Calculations with PBE in VASP gave the static permittivity and effective hole mass of the 9 crystals that contain strontium in this table.

```
crystal     structure  static relative permittivity  hole mass (mₑ)
Sr2HfGeO6       Fm-3m                            31            1.18
SrSnO2            R3m                            17            1.38
Sr4H4Br3Cl       I4mm                            10            0.81
BaSr3S4         Pm-3m                            14            0.54
SrSe        rock salt                            12            0.43
Ba2SrTi3O9       P3m1                            47            1.40
Sr2TiO4        I4/mmm                           106            1.50
SrCN2            R-3m                             8            0.92
Sr4SeS3         Pm-3m                            12            0.50
```

The static permittivity ranges from 8 for SrCN2 to 106 for Sr2TiO4. As a tendency, the effective hole mass is larger where the static permittivity is higher. SrSe and SrCN2 go against it. Although the static permittivity of SrSe (12) is higher than that of SrCN2 (8), its effective hole mass (0.43 mₑ) is smaller than the 0.92 mₑ of SrCN2. For the 4 crystals that contain oxygen, the mean static permittivity is 50. For the rest it is 11.